**Change in volume per atom and density of states near the Fermi level across point defects in crystals that contain zirconium**

I ran 16 point defects in crystals that contain zirconium through VASP 6.6.1 at the r2SCAN level. The table gives their change in volume per atom and density of states near the Fermi level.

| crystal | crystal structure | defect | change in volume (%) | DOS within 0.4 eV of the Fermi level (states/eV per atom) |
|---|---|---|---|---|
| Zr2As3Se | P4mm | Br-doped, cell of 24 atoms | 0.8 | 0.25 |
| ZrReSi | P-62m | Ti-doped, cell of 27 atoms | −1.1 | 0.25 |
| ZrTiSi4 | F222 | 25% W | −1.1 | 0.27 |
| ZrN | NiAs type | 12.5% P | 6.7 | 0.27 |
| Zr6CN5 | P2/m | O-doped, cell of 24 atoms | 0.0 | 0.30 |
| Zr2NbCN2 | Imm2 | 10% O | 0.2 | 0.33 |
| Zr2SnC | P6_3/mmc | 25% Ge | −2.0 | 0.36 |
| Zr3HfN4 | Imm2 | 25% Cl | 12.8 | 0.37 |
| ZrTi2N3 | P-3m1 | 25% Nb | −1.1 | 0.40 |
| ZrTiAl2Sb2 | F222 | 8.33% As | −1.1 | 0.42 |
| ZrTi3Nb2N6 | P4/mmm | 8.33% C | 0.4 | 0.43 |
| Zr2N | P4_2/mnm | O-doped, cell of 24 atoms | −0.2 | 0.45 |
| Zr3Ti5Si8 | Pm | 20% Ag | 2.1 | 0.48 |
| Zr3O | R-3c | H-doped, cell of 32 atoms | 0.1 | 0.57 |
| ZrInFeCo | F-43m | 25% Ta | −1.5 | 0.68 |
| ZrMo2 | cubic Laves | Ni-doped, cell of 24 atoms | −1.3 | 0.70 |

There is no clear trend between change in volume per atom and density of states near the Fermi level in these crystals.